The following table contains calculated lattice parameter a, band gap and formation energy for 12 crystals of space group Fm-3m that contain oxygen. The calculations were done with r2SCAN in the unnamed code. The mean atomic mass follows from the formula alone and is not a result of the calculations.

<table>
<tr><th>crystal</th><th>mean atomic mass (u)</th><th>a (Å)</th><th>band gap (eV)</th><th>formation energy (eV/atom)</th></tr>
<tr><td>ZrHfPb2O6</td><td>78.0</td><td>8.29</td><td>2.89</td><td>-2.6907</td></tr>
<tr><td>ScPb2BiO6</td><td>76.4</td><td>8.27</td><td>2.55</td><td>-1.7405</td></tr>
<tr><td>HfTiPb2O6</td><td>73.7</td><td>8.06</td><td>2.82</td><td>-2.6299</td></tr>
<tr><td>ScPb2SbO6</td><td>67.7</td><td>8.11</td><td>3.25</td><td>-2.0471</td></tr>
<tr><td>MgPb2TeO6</td><td>66.2</td><td>7.99</td><td>3.36</td><td>-1.6167</td></tr>
<tr><td>RbKW2O6</td><td>58.8</td><td>7.89</td><td>0.00</td><td>-2.2734</td></tr>
<tr><td>Sr2ZrHfO6</td><td>54.1</td><td>8.27</td><td>4.11</td><td>-3.5808</td></tr>
<tr><td>KNb2BiO6</td><td>53.0</td><td>8.06</td><td>0.00</td><td>-2.2831</td></tr>
<tr><td>Sr2MgTeO6</td><td>42.3</td><td>7.92</td><td>3.44</td><td>-2.5455</td></tr>
<tr><td>TiCd2SiO6</td><td>39.7</td><td>7.40</td><td>1.15</td><td>-2.2626</td></tr>
<tr><td>Ca2LiOsO6</td><td>37.3</td><td>7.63</td><td>0.00</td><td>-2.1425</td></tr>
<tr><td>SrMgTi2O6</td><td>30.4</td><td>7.72</td><td>2.37</td><td>-3.0989</td></tr>
</table>

As a rule, though with some exceptions, I find a higher mean atomic mass for crystals whose lattice parameter a is larger. For Sr2ZrHfO6 and HfTiPb2O6, the trend is reversed: Sr2ZrHfO6 has the larger lattice parameter a of the two (8.27 Å and 8.06 Å), but the mean atomic mass of Sr2ZrHfO6 (54.1 u) is lower than that of HfTiPb2O6 (73.7 u). Another exception concerns KNb2BiO6 and RbKW2O6. Although the lattice parameter a of KNb2BiO6 is larger (8.06 Å compared with 7.89 Å), its mean atomic mass (53.0 u) is lower than that of RbKW2O6 (58.8 u). Although their lattice parameters a are almost equal, at 8.29 Å for ZrHfPb2O6 and 8.27 Å for Sr2ZrHfO6, the mean atomic mass differs clearly: 78.0 u against 54.1 u. I obtain the largest lattice parameter a for ZrHfPb2O6, with 8.29 Å, and the smallest for TiCd2SiO6, with 7.40 Å. Of the crystals in the table, 3 contain titanium. Their mean lattice parameter a is 7.73 Å, while that of the others is 8.05 Å.